**Crystals that contain antimony, density and volume per atom**

Table of density and volume per atom, calculated with HSE06 in VASP, covering 10 crystals that contain antimony. The mean atomic mass needs no calculation beyond the formula.

| crystal | structure | density (g/cm³) | mean atomic mass (u) | volume per atom (Å³) |
|---|---|---|---|---|
| Al3B3SbP2N3 | P31m | 3.830 | 28 | 12.250 |
| Mg2ZnAl3Sb3Te3 | Cm | 4.256 | 79 | 30.664 |
| Ga3Sb2As5 | Imm2 | 4.921 | 83 | 27.918 |
| ZnSiSbAs | C2 | 4.926 | 73 | 24.452 |
| InAlSb2 | P3m1 | 4.992 | 96 | 32.046 |
| ZnSiSb2 | I-42d | 5.081 | 84 | 27.531 |
| GaSb | wurtzite | 5.505 | 96 | 28.881 |
| In2SbAs | P3m1 | 5.574 | 107 | 31.751 |
| GaHgSbSe | R3m | 6.715 | 118 | 29.120 |
| BiSb | R3m | 8.271 | 165 | 33.201 |

BiSb has the largest volume per atom, at 33.201 Å³. Al3B3SbP2N3 has the smallest, at 12.250 Å³. Where the mean atomic mass is higher, the volume per atom tends to be larger as well. Compare GaHgSbSe with InAlSb2: GaHgSbSe has the higher mean atomic mass (118 u against 96 u) but the smaller volume per atom (29.120 Å³ against 32.046 Å³).